We look at 11 crystals that contain carbon in this table. The minimum direct gaps were calculated with LDA, using SIESTA. Before these calculations, the structures had been relaxed with HSE06+D3. Unlike the other columns, the mean atomic mass depends only on the formula.

```
crystal   structure  mean atomic mass (u)  minimum direct gap (eV)
Te2C           Pbcn                  89.1                     1.10
HgH6C2       P2_1/c                  25.6                     4.35
H4SeCN2     P-42_1m                  15.4                     3.47
TeH6C8         P2_1                  15.3                     2.02
SnH9C3Cl     P2_1/m                  14.2                     4.69
GeH9C3Cl     P2_1/m                  10.9                     5.28
H6C8S          P2_1                   8.9                     2.67
H4C8N           P-1                   8.8                     1.58
SiH9C3Cl     P2_1/m                   7.8                     5.66
H4C5         P2_1/c                   7.1                     3.16
MgH6C2       P2_1/c                   6.0                     3.49
```

The minimum direct gap spans a range from 1.10 eV for Te2C to 5.66 eV for SiH9C3Cl. In this table, the mean atomic mass and the minimum direct gap show no clear relation. Going down a group gives the series SiH9C3Cl 5.66 eV, GeH9C3Cl 5.28 eV, SnH9C3Cl 4.69 eV. The minimum direct gap falls from each member to the next.